### Calculated defect formation energy, maximum gap near the Fermi level and outward shift of the neighbours of tellurium vacancies

What follows is a table of 13 tellurium vacancies. The defect formation energy, maximum gap near the Fermi level and outward shift of the neighbours given for each were calculated in VASP with r2SCAN.

| crystal | crystal structure | defect | defect formation energy (eV) | max. gap near the Fermi level (eV) | mean outward shift of neighbours (Å) |
|---|---|---|---|---|---|
| HgTe | wurtzite | Te vacancy, cell of 35 atoms | 1.712 | 0.244 | -0.443 |
| Pb3TeSe2 | P2/m | Te vacancy, cell of 23 atoms | 2.141 | 0.455 | -0.178 |
| Cd6Te2Se3S | P3m1 | Te vacancy (site 1 of 2), cell of 35 atoms | 2.367 | 0.523 | -0.393 |
| Sb4Te3Se3 | C2/m | Te vacancy (3-fold site), cell of 29 atoms | 1.244 | 0.608 | -0.180 |
| Ge2PbTe2Se | P3m1 | Te vacancy (6-fold site), cell of 23 atoms | 2.135 | 0.678 | -0.204 |
| Cd5Te2SeS2 | R3m | Te vacancy (site 1 of 2), cell of 29 atoms | 2.344 | 0.685 | -0.409 |
| Cu3TeS3Cl | R3m | Te vacancy, cell of 31 atoms | 1.805 | 0.699 | -0.207 |
| Cd2PbTe2Se | Cm | Te vacancy (site 4 of 4), cell of 35 atoms | 2.357 | 1.062 | -0.687 |
| Na2Li2TeSe | R3m | Te vacancy, cell of 23 atoms | 3.830 | 1.105 | -0.061 |
| Mg2Cd3Te5 | R3m | Te vacancy (site 3 of 5), cell of 29 atoms | 4.161 | 1.251 | -0.266 |
| ZnCd3Te4 | P-43m | Te vacancy, cell of 31 atoms | 2.742 | 1.605 | -0.370 |
| SrTe | rock salt | Te vacancy, cell of 31 atoms | 4.670 | 1.794 | -0.045 |
| Y2TeO2 | I4/mmm | Te vacancy, cell of 24 atoms | 3.908 | 2.045 | -0.038 |

As a broad tendency, the crystals with the larger maximum gap near the Fermi level are also those with the higher defect formation energy, but the tendency admits exceptions. The Te vacancy in Cu3TeS3Cl is an exception: its maximum gap near the Fermi level is larger than that of the Te vacancy in Cd6Te2Se3S (0.699 eV against 0.523 eV), yet its defect formation energy is lower, 1.805 eV against 2.367 eV. The defect formation energy spans a range from 1.244 eV for the Te vacancy in Sb4Te3Se3 up to 4.670 eV for the Te vacancy in SrTe. All defects considered here are neutral. Their energies refer to exchange of atoms with the pure elements.